The table lists the ionisation energy, electron affinity and minimum direct gap of 15 films with (001) faces, calculated with HSE06@PBE in GPAW 26.7.0. The crystal structures had been relaxed with LDA before these calculations.

```
crystal,crystal structure,film,ionisation energy (eV),electron affinity (eV),minimum direct gap (eV)
MgSiO3(001),Pnma,7.1 Å,8.0,2.73,5.303
RbF(001),rock salt,16.4 Å,7.4,0.62,6.930
PbS(001),rock salt,17.5 Å,4.5,3.26,1.233
AlGaInN3(001),P2_1,14.6 Å,6.9,3.97,2.947
Ta2O5(001),C2/m,3.4 Å,6.4,3.62,2.871
SiGe(001),Pmma,"11.0 Å, H-capped",5.1,3.36,1.729
HfO2(001),rutile,8.0 Å,6.4,1.61,4.811
BaCO3(001),Pnma,4.4 Å,5.9,0.82,5.096
AlGaO3(001),C2/m,5.5 Å,8.3,4.45,4.114
ZrSO(001),P2_13,5.6 Å,6.0,2.53,3.713
Na4Br2O(001),I4/mmm,14.5 Å,5.4,1.66,3.770
MgO(001),rock salt,12.5 Å,6.5,1.22,5.256
ZnSnO3(001),C2/m,17.4 Å,9.1,5.96,3.139
Ba2SnO4(001),I4/mmm,6.6 Å,4.9,1.05,3.945
NaF(001),rock salt,9.0 Å,8.6,0.82,7.831
```

At 5.96 eV, the electron affinity of ZnSnO3(001) is the largest in the table. At 0.62 eV, that of RbF(001) is the smallest. Minimum direct gap and electron affinity mostly change in opposite directions, with larger minimum direct gaps going along with smaller electron affinities. MgSiO3(001) and Ba2SnO4(001) go against this. MgSiO3(001) has the larger minimum direct gap (5.303 eV against 3.945 eV), yet its electron affinity, 2.73 eV, is larger than that of Ba2SnO4(001), 1.05 eV. A further case is AlGaO3(001) against PbS(001). Although AlGaO3(001) has the larger minimum direct gap (4.114 eV versus 1.233 eV), its electron affinity is larger, at 4.45 eV compared with 3.26 eV for PbS(001).